### Crystals of space group Imm2 that contain tin: longitudinal speed of sound and minimum optical phonon frequency

The table lists 10 crystals of space group Imm2 that contain tin together with their longitudinal speed of sound and minimum optical phonon frequency, as calculated with GFN1-xTB in tblite. We did not calculate the mean atomic mass. It is simply worked out from the formula.

```
crystal    mean atomic mass (u)  longitudinal speed of sound (km/s)  min. optical phonon at Γ (cm⁻¹)
Ge7Sn3                       86                                 4.4                            36.42
Ge9Sn                        77                                 4.7                            43.94
SiSn                         73                                 4.5                            43.50
Si3Ge5Sn2                    68                                 5.0                            42.79
Si3GeSn2                     66                                 5.0                            10.11
Si2Ge3Sn                     65                                 5.2                            51.68
Si4Ge5Sn                     59                                 5.4                            45.17
Si3Ge2Sn                     58                                 5.4                            42.15
Si7GeSn2                     51                                 5.9                            31.47
Si5Sn                        43                                 6.7                            73.43
```

The longitudinal speed of sound is highest for Si5Sn and lowest for Ge7Sn3, with values of 6.7 km/s and 4.4 km/s. As a rough rule here, the higher the longitudinal speed of sound, the lower the mean atomic mass. The trend does not hold for Ge9Sn compared with SiSn. With 4.7 km/s against 4.5 km/s, Ge9Sn has the higher longitudinal speed of sound, but its mean atomic mass of 77 u is higher than that of SiSn, which is 73 u.